**The maximum atomic spin moment, density of states near the Fermi level and Fermi velocity of crystals that contain cobalt**

The table lists the maximum atomic spin moment, density of states near the Fermi level and Fermi velocity of 9 crystals that contain cobalt, calculated with optB86b-vdW in VASP. All crystal structures had first been relaxed with PBEsol, and the calculations start from these.

| crystal | max. spin moment of an atom (μB) | DOS within 0.2 eV of the Fermi level (states/eV per atom) | mean Fermi velocity (×10⁵ m/s) |
|---|---|---|---|
| CoRh2 (fluorite) | 1.778 | 1.896 | 2.1 |
| CoRu2 (fluorite) | 0.932 | 1.543 | 3.1 |
| Co2RhIr (Cm) | 1.073 | 1.451 | 3.1 |
| FeCo3 (R-3m) | 2.217 | 1.152 | 2.9 |
| CoAg (WC type) | 1.729 | 1.141 | 3.0 |
| CrAlCo2 (Heusler) | 1.496 | 0.987 | 1.2 |
| FeCo (Cmmm) | 2.529 | 0.929 | 3.5 |
| MnCo (CsCl type) | 2.716 | 0.929 | 3.0 |
| FeCoB2 (Amm2) | 0.810 | 0.681 | 2.0 |

Comparing the Fermi velocity with the density of states near the Fermi level, no clear pattern appears in these data. The density of states near the Fermi level ranges from 0.681 states/eV per atom for FeCoB2 to 1.896 states/eV per atom for CoRh2.